Computed bulk modulus, band gap, density and mean nearest-neighbour distance for a set of crystals of space group C2/m that contain chlorine

Calculated values of bulk modulus, band gap, density and mean nearest-neighbour distance are reported here for 6 crystals of space group C2/m that contain chlorine. They were obtained with the unnamed plane-wave code at the PBEsol level.

| crystal | bulk modulus (GPa) | band gap (eV) | density (g/cm³) | mean nearest-neighbour distance (Å) |
|---|---|---|---|---|
| Na2Ag3Cl5 | 41.41 | 1.6 | 4.359 | 2.73 |
| In2ICl | 20.45 | 1.0 | 5.170 | 3.01 |
| Na3ClF2 | 34.24 | 4.9 | 2.519 | 2.38 |
| Ta2Cl | 126.68 | 0.0 | 12.748 | 2.58 |
| MnH4Cl2O2 | 20.22 | 1.5 | 2.327 | 1.37 |
| FeH4Cl2O2 | 23.71 | 0.0 | 2.527 | 1.36 |

Across the table, the mean nearest-neighbour distance is largest for In2ICl (3.01 Å) and smallest for FeH4Cl2O2 (1.36 Å). As a rule, though not in every case, the density is higher for crystals whose mean nearest-neighbour distance is larger. The trend does not hold for Na2Ag3Cl5 and Ta2Cl. The mean nearest-neighbour distance is larger for Na2Ag3Cl5 (2.73 Å) than for Ta2Cl (2.58 Å), but the density of Na2Ag3Cl5, 4.359 g/cm³, is lower than the 12.748 g/cm³ of Ta2Cl. As is usual for PBEsol, the calculated band gaps are expected to be smaller than those obtained from measurement.